Minimum direct gap, ionisation energy and electron affinity for a set of films that contain indium

Below are the minimum direct gap, ionisation energy and electron affinity of 6 films that contain indium. The values come from RPBE+D3(BJ) calculations done in PySCF 2.15.1, not from measurement. The geometries used here come from an earlier relaxation with PBEsol.

```
crystal         crystal structure                    film  minimum direct gap (eV)  ionisation energy (eV)  electron affinity (eV)
Al3In2P5(100)                Imm2                   4.0 Å                    2.214                    5.81                   3.596
In2SbAs(110)                    –  9 Å, Sb at the surface                    0.730                    4.39                   3.656
AlInAs2(11-20)                R3m                   8.3 Å                    1.465                    5.01                   3.730
InAs(110)                       –  9 Å, As at the surface                    0.949                    4.85                   3.899
In2AsP(110)                     –   9 Å, P at the surface                    0.994                    5.16                   4.168
In2AsN(110)                     –   9 Å, N at the surface                    0.182                    4.72                   4.534
```

- Of all entries, Al3In2P5(100) has the largest minimum direct gap (2.214 eV), while In2AsN(110) has the smallest (0.182 eV).
- The minimum direct gap and the ionisation energy broadly follow each other in this table: where one is larger, the other is mostly higher.
- Compare In2SbAs(110) and In2AsN(110): In2SbAs(110) has a larger minimum direct gap, 0.730 eV against 0.182 eV, and still its ionisation energy of 4.39 eV is lower than the 4.72 eV of In2AsN(110).